This table gives maximum gap near the Fermi level and distance to the site's neighbours for 6 point defects in crystals that contain oxygen, all values calculated with PBE in CP2K 2026.2.

| crystal | crystal structure | defect | max. gap near the Fermi level (eV) | mean distance to neighbours (Å) |
|---|---|---|---|---|
| KScO2 | R-3m | 14.3% Hf | 3.73 | 2.12 |
| MgCd3O4 | P-43m | 16.7% Y | 0.49 | 2.17 |
| TiSi2GeN4O2 | P1 | 25% Cl | 2.94 | 2.32 |
| HfGeO4 | Cmmm | 12.5% F, −0.8% biaxial strain in the (010) plane | 1.78 | 2.13 |
| Ag4SO | P-43m | N-doped, cell of 24 atoms | 0.56 | 2.05 |
| Ba2ZrHfO6 | P4/mmm | 8.33% Cl | 2.98 | 2.53 |

The maximum gap near the Fermi level of these crystals shows no clear dependence on their distance to the site's neighbours. Of the crystals listed, KScO2 with 14.3% Hf has the largest maximum gap near the Fermi level (3.73 eV) and MgCd3O4 with 16.7% Y the smallest maximum gap near the Fermi level (0.49 eV).